Crystals with the cubic perovskite structure: net spin moments per atom

Calculations with r2SCAN, performed in VASP 6.6.1, yield the net spin moments per atom of the 13 crystals with the cubic perovskite structure listed below. Before these calculations, the structures were relaxed with PBE. Mean atomic masses are included for reference. They are fixed by the formula and are not calculated quantities.

```
crystal  net moment per atom (μB)  mean atomic mass (u)
NdNiO3                       0.79                  50.2
NdFeO3                       1.47                  49.6
LaFeO3                       0.82                  48.6
LaMnO3                       0.80                  48.4
LaCrO3                       0.60                  47.8
SrRuO3                       0.45                  47.3
RbMnF3                       1.00                  39.5
RbVF3                        0.00                  38.7
SrVO3                        0.20                  37.3
KCoF3                        0.00                  31.0
KNiF3                        0.00                  31.0
KFeF3                        0.00                  30.4
KTiH3                        0.00                  18.0
```

The 4 crystals that contain potassium have a mean net spin moment per atom of 0.00 μB. For the remaining crystals the mean is 0.68 μB. A larger net spin moment per atom goes, as a rule, with a higher mean atomic mass. A counterexample is provided by RbMnF3 and NdNiO3. The net spin moment per atom is 1.00 μB for RbMnF3 and 0.79 μB for NdNiO3, so that of RbMnF3 is larger. The mean atomic mass is 39.5 u for RbMnF3 and 50.2 u for NdNiO3, so that of RbMnF3 is lower.